Calculated Young's modulus and mean nearest-neighbour distance of crystals of space group Cmmm that contain platinum

We calculated the Young's modulus and mean nearest-neighbour distance of 9 crystals of space group Cmmm that contain platinum. The method was EAM, and the program was LAMMPS. The results are in the table.

| crystal | Young's modulus (GPa) | mean nearest-neighbour distance (Å) |
|---|---|---|
| Al7Pt | 106 | 2.7988 |
| TiPt2 | 120 | 2.7988 |
| Ni5Pd2Pt | 153 | 2.5644 |
| Ni2PdPt | 154 | 2.6015 |
| Fe7NiPt8 | 157 | 2.6104 |
| Fe2Ni5Pt | 169 | 2.4864 |
| Fe7PdPt8 | 170 | 2.6041 |
| Fe4Co5Pt | 183 | 2.4409 |
| FeNi9Pt2 | 192 | 2.4814 |

FeNi9Pt2 had the highest Young's modulus in the table, 192 GPa. Al7Pt had the lowest, 106 GPa. Mean nearest-neighbour distance and Young's modulus tended to move in opposite directions. A larger mean nearest-neighbour distance usually came with a lower Young's modulus. The tendency failed for Fe7NiPt8 and Ni5Pd2Pt. Fe7NiPt8 had a larger mean nearest-neighbour distance (2.6104 Å against 2.5644 Å). But its Young's modulus of 157 GPa was higher than the 153 GPa of Ni5Pd2Pt.